**A table of minimum optical phonon frequency, formation energy, density and maximum zone-centre phonon frequency without LO shift for crystals that contain zirconium**

Let me start with what is in the table: 10 crystals that contain zirconium and their minimum optical phonon frequency, formation energy, density and maximum zone-centre phonon frequency without LO shift, each value from a UPET calculation with PET-MAD-S 1.6.

| crystal | min. optical phonon at Γ (cm⁻¹) | formation energy (eV/atom) | density (g/cm³) | max. phonon at Γ, no LO shift (cm⁻¹) |
|---|---|---|---|---|
| Zr3Ge3N8 (R3) | 90.7 | -0.8014 | 5.694 | 820 |
| ZrHfB2 (Pmc2_1) | 122.3 | -0.8497 | 9.138 | 668 |
| Zr4TiC5 (C2/m) | 161.8 | -1.0146 | 6.230 | 655 |
| Zr5Ge3PbC3 (P3m1) | -28.4 | -0.1076 | 6.067 | 636 |
| ZrHfN2 (P4/nmm) | 92.2 | -1.9488 | 10.392 | 501 |
| ZrHfN2 (P4/mmm) | 147.4 | -1.9446 | 10.394 | 493 |
| ZrHf2WSi4 (Pmm2) | -37.3 | -0.3504 | 9.056 | 384 |
| ZrTiSiGe (Pmmm) | -108.4 | -0.5066 | 5.853 | 362 |
| KZrPBr2 (P-6m2) | 65.2 | -1.4755 | 3.395 | 331 |
| CaZrIn10Rh2 (Pmmm) | 56.7 | -0.4470 | 7.891 | 205 |

On the whole, formation energy and minimum optical phonon frequency pull in opposite directions, in the sense that crystals whose formation energy is higher mostly have a lower minimum optical phonon frequency. One exception is Zr4TiC5 against ZrHfN2 (P4/nmm): Zr4TiC5 has the higher formation energy (-1.0146 eV/atom against -1.9488 eV/atom), yet its minimum optical phonon frequency is higher, 161.8 cm⁻¹ against 92.2 cm⁻¹. Of all the crystals here, Zr5Ge3PbC3 gives the highest formation energy, -0.1076 eV/atom, and ZrHfN2 (P4/nmm) the lowest formation energy, -1.9488 eV/atom. If we take just the 3 crystals that contain nitrogen, their formation energy averages -1.5649 eV/atom, against -0.6788 eV/atom for the other crystals. So look at the table of phonon frequencies here. Whenever you see a negative number, read it as an imaginary frequency. That tells us the structure isn't stable in this form.